## Films that contain gallium: ionisation energy and surface energy

We ran r2SCAN calculations in VASP for 10 films that contain gallium. The table shows the resulting ionisation energy and surface energy.

| crystal | crystal structure | film | ionisation energy (eV) | surface energy (J/m²) |
|---|---|---|---|---|
| GaCuTe2(110) | I-42d | 8.5 Å | 4.913 | 0.373 |
| Al2GaInSbAs3(010) | Cm | 4.2 Å | 5.540 | 0.543 |
| GaInAg2Se4(100) | I-4 | 9.0 Å | 5.837 | 0.618 |
| Al4GaSb5(100) | Imm2 | 6.5 Å | 5.081 | 0.666 |
| Ga2O3(100) | C2/m | 17.9 Å | 7.312 | 0.681 |
| GaIn4As5(100) | I-4 | 9.5 Å | 4.777 | 0.870 |
| AlGa3InP5(11-20) | R3m | 5.9 Å | 5.675 | 0.907 |
| GaInO3(11-20) | R3c | 7.9 Å | 7.126 | 1.419 |
| Ti2GaPt2Sb(110) | I-42d | 10.7 Å | 4.241 | 1.811 |
| MgGa2SiN4(100) | I-42m | 9.1 Å | 6.086 | 3.537 |

Plot ionisation energy against surface energy for these crystals. The points show no clear pattern. The mean ionisation energy is 4.954 eV for the 3 crystals that contain antimony. It is 5.961 eV for the remaining crystals.